### Computed ionisation energy and electron affinity for a set of films that contain gallium

The following table reports calculated ionisation energy and electron affinity for 7 films that contain gallium, obtained with PBE+D4 in CP2K 2026.2. Structural relaxation had been carried out separately with PBEsol before the properties were computed.

| crystal | crystal structure | film | ionisation energy (eV) | electron affinity (eV) |
|---|---|---|---|---|
| GaAs(11-20) | wurtzite | 8.0 Å | 5.03 | 3.6 |
| GaAlN2(11-20) | P3m1 | 4.7 Å | 5.44 | 3.8 |
| GaN(10-10) | wurtzite | 5.5 Å | 5.70 | 3.8 |
| GaBP2(11-20) | P3m1 | 5.2 Å | 5.37 | 5.3 |
| AlGa3Sb4(010) | Cm | 8.7 Å | 4.57 | 4.0 |
| Al3Ga2SbAs4(11-20) | R3m | 8.1 Å | 5.06 | 4.2 |
| GaInN2(11-20) | P3m1 | 8.4 Å | 5.35 | 4.6 |

Across the crystals listed, the ionisation energy gives no reliable indication of the electron affinity. Of all entries, the ionisation energy is highest for GaN(10-10), at 5.70 eV, and lowest for AlGa3Sb4(010), at 4.57 eV.